The table lists the extinction coefficient at 589 nm, minimum direct gap and reflectance at 589 nm of 6 crystals of three elements, calculated with MGGAC in VASP. r2SCAN provides the relaxed crystal structures that these calculations start from.

```
crystal	structure	extinction coefficient at 589 nm	minimum direct gap (eV)	reflectance at 589 nm (%)
Ge3Te2Se	I4/mmm	5.685	0.19	71.86
Pb3Te2Se	I4/mmm	1.350	0.92	50.87
CuInS2	P-4m2	0.350	0.62	23.08
TiSnBr6	Fm-3m	0.300	1.50	28.60
YCuS2	P-4m2	0.025	2.12	24.57
TiSnF6	Fm-3m	0.000	2.55	6.93
```

Crystals with a larger minimum direct gap mostly have a lower extinction coefficient at 589 nm. Pb3Te2Se runs against this tendency: its minimum direct gap is larger than that of CuInS2 (0.92 eV against 0.62 eV), yet its extinction coefficient at 589 nm is higher (1.350 against 0.350). Of all entries, TiSnF6 has the largest minimum direct gap, at 2.55 eV, and Ge3Te2Se the smallest minimum direct gap, at 0.19 eV.